Below are the change in volume per atom, distance to the site's neighbours and density of states near the Fermi level of 7 point defects in crystals that contain aluminium. None of these values is measured: each was calculated with r2SCAN, using the unnamed plane-wave code.

```
crystal    crystal structure                      defect  change in volume (%)  mean distance to neighbours (Å)  DOS within 0.4 eV of the Fermi level (states/eV per atom)
NbAl3                 I4/mmm                     3.7% In                  1.13                            2.879                                                       0.16
ZrAl3                 I4/mmm  Ti-doped, cell of 32 atoms                 -1.18                            2.855                                                       0.26
Al4Cu15               P4/mmm                    3.33% Li                  0.27                            2.593                                                       0.29
Ta4AlC3             P6_3/mmc                    4.17% Ti                 -0.47                            2.205                                                       0.29
Al                    I4/mmm   V-doped, cell of 36 atoms                 -0.81                            2.767                                                       0.40
TiAl2W3C2               P3m1  Ta-doped, cell of 32 atoms                  0.41                            2.150                                                       0.43
AlRu               CsCl type                     3.7% As                  0.62                            2.723                                                       0.68
```

For this set of crystals, the change in volume per atom neither rises nor falls consistently with the density of states near the Fermi level. Of the crystals in the table, NbAl3 with 3.7% In has the largest change in volume per atom (1.13 %) and Ti-doped ZrAl3 the smallest change in volume per atom (-1.18 %).